### Surface energy relative to the bulk and H2 and band gap of films with (11-20) faces

The table lists surface energy relative to the bulk and H2 and band gap for 9 films with (11-20) faces. All values were calculated with PBEsol in VASP 6.6.1.

```
crystal          crystal structure              film  surface energy against bulk and H2 (J/m²)  band gap (eV)
SnC(11-20)                wurtzite   7.1 Å, H-capped                                     -0.207            2.6
SiC(11-20)                wurtzite   9.2 Å, H-capped                                      0.015            2.7
Si3Sn(11-20)                  P3m1   4.0 Å, H-capped                                      0.170            2.7
Si2Sn(11-20)                  P3m1   6.2 Å, H-capped                                      0.178            1.4
Si(11-20)                 P6_3/mmc   7.7 Å, H-capped                                      0.196            1.6
Si3GeSn2(11-20)               P3m1   6.2 Å, H-capped                                      0.237            1.4
SiGe2Sn(11-20)                 R3m   6.2 Å, H-capped                                      0.247            1.2
GeSn(11-20)                   R-3m   4.3 Å, H-capped                                      0.295            1.4
Ge(11-20)                      R-3  16.0 Å, H-capped                                      0.456            0.0
```

The surface energy relative to the bulk and H2 is highest for Ge(11-20) and lowest for SnC(11-20), at 0.456 J/m² and -0.207 J/m² respectively. As a rule, the entries with a larger band gap are those with a lower surface energy relative to the bulk and H2. The trend does not hold for Si3Sn(11-20) and SnC(11-20). Although the band gap of Si3Sn(11-20) is larger (2.7 eV versus 2.6 eV), its surface energy relative to the bulk and H2 is higher (0.170 J/m² versus -0.207 J/m²). Averaged over the 4 crystals that contain germanium, the surface energy relative to the bulk and H2 is 0.309 J/m². The remaining crystals average 0.070 J/m².